**Summary of change in volume per atom, distance to the site's neighbours and maximum gap near the Fermi level in point defects in crystals that contain copper**

This table covers 9 point defects in crystals that contain copper. Their change in volume per atom, distance to the site's neighbours and maximum gap near the Fermi level were calculated in CP2K 2026.2 at the LDA level.

| crystal | crystal structure | defect | change in volume (%) | mean distance to neighbours (Å) | max. gap near the Fermi level (eV) |
|---|---|---|---|---|---|
| Mg2InCuS4 | I-42m | Cd-doped, cell of 32 atoms | 3.34 | 2.51 | 0.773 |
| Cu3TeS3Cl | R3m | Br-doped, cell of 32 atoms | 0.72 | 2.54 | 0.588 |
| AlCuSe2 | I-42d | Si-doped, cell of 32 atoms | 0.55 | 2.44 | 0.577 |
| ZnCu2GeS4 | Pmn2_1 | In-doped, cell of 32 atoms | 1.79 | 2.43 | 0.569 |
| Zn2GaCuS4 | I-42m | 25% Br | 10.35 | 2.61 | 0.421 |
| YCuSO | Pmm2 | F-doped, +1.6% biaxial strain in the (001) plane, cell of 32 atoms | -0.80 | 2.60 | 0.291 |
| CuInS2 | P-4m2 | 25% Zn | -3.51 | 2.32 | 0.250 |
| Cu2HgSiSe4 | I-4 | B-doped, cell of 32 atoms | -2.48 | 2.09 | 0.237 |
| Cu2HgGeS4 | Pmn2_1 | Ga-doped, cell of 32 atoms | 0.11 | 2.27 | 0.212 |

Looking across the table, maximum gap near the Fermi level and change in volume per atom mostly move together, a larger maximum gap near the Fermi level usually meaning a larger change in volume per atom. Despite a maximum gap near the Fermi level of 0.588 eV, larger than the 0.421 eV of Zn2GaCuS4 with 25% Br, Br-doped Cu3TeS3Cl has a change in volume per atom of 0.72 %, which is smaller than the 10.35 % of Zn2GaCuS4 with 25% Br. The largest maximum gap near the Fermi level in the table belongs to Cd-doped Mg2InCuS4 (0.773 eV), the smallest to Ga-doped Cu2HgGeS4 (0.212 eV).